# Calculated volume per atom and density of states near the Fermi level for crystals that contain nitrogen

For 7 crystals that contain nitrogen, the table gives the volume per atom and density of states near the Fermi level as calculated with PBE using VASP. No calculation is needed for the mean atomic mass, which the formula fixes.

| crystal | structure | volume per atom (Å³) | DOS within 0.2 eV of the Fermi level (states/eV per atom) | mean atomic mass (u) |
|---|---|---|---|---|
| HfWN2 | Imm2 | 11.0 | 0.27 | 97.6 |
| Hf3TaN4 | R-3m | 11.4 | 0.35 | 96.6 |
| Ta2NbN3 | P-62m | 11.5 | 0.13 | 82.8 |
| Hf3N2 | R-3m | 14.0 | 0.31 | 112.7 |
| ZrWN | P4/nmm | 14.6 | 0.92 | 96.4 |
| Sc6In2CN | Fm-3m | 18.4 | 0.36 | 52.5 |
| La2HfTe2N2 | P-6m2 | 23.3 | 0.51 | 105.6 |

The density of states near the Fermi level and the volume per atom mostly rise together across the table. Compared with Ta2NbN3, HfWN2 has the higher density of states near the Fermi level (0.27 states/eV per atom against 0.13 states/eV per atom) and still the smaller volume per atom (11.0 Å³ against 11.5 Å³).